Below, the density of states near the Fermi level, change in volume per atom and distance to the site's neighbours are listed for 7 point defects in crystals that contain platinum. These values were obtained from calculations with PBEsol in the unnamed code.

| crystal | crystal structure | defect | DOS within 0.4 eV of the Fermi level (states/eV per atom) | change in volume (%) | mean distance to neighbours (Å) |
|---|---|---|---|---|---|
| La8Pt5Ir | I-4 | 12.5% Hf | 0.8 | −2.88 | 2.753 |
| Pt | fcc | Be-doped, cell of 36 atoms | 1.4 | −0.93 | 2.707 |
| Ni6Pt | R-3m | 4.17% Pd | 1.5 | 1.38 | 2.539 |
| SrPtSb | P-6m2 | 25% Sn, +0.75% biaxial strain in the (0001) plane | 0.5 | −0.21 | 2.620 |
| LiCdPt6 | P4/mmm | Ag-doped, cell of 32 atoms | 0.7 | −0.39 | 2.790 |
| Zn3Pt3Ge2 | Pm | 16.7% Mg | 0.3 | −0.38 | 2.697 |
| Pt2Si | P-62m | 16.7% Ni | 0.3 | −2.96 | 2.699 |

The distance to the site's neighbours and the change in volume per atom broadly run in opposite directions: the crystals with a larger distance to the site's neighbours mostly have a smaller change in volume per atom. Against this tendency, Ag-doped LiCdPt6 has a larger distance to the site's neighbours than Pt2Si with 16.7% Ni (2.790 Å against 2.699 Å) and still a larger change in volume per atom (−0.39 % against −2.96 %). Although their distances to the site's neighbours are nearly the same, 2.697 Å for Zn3Pt3Ge2 with 16.7% Mg and 2.699 Å for Pt2Si with 16.7% Ni, the two differ clearly in change in volume per atom: −0.38 % for Zn3Pt3Ge2 with 16.7% Mg, −2.96 % for Pt2Si with 16.7% Ni. Of all crystals listed, Ni6Pt with 4.17% Pd has the largest change in volume per atom, at 1.38 %, and Pt2Si with 16.7% Ni the smallest, at −2.96 %.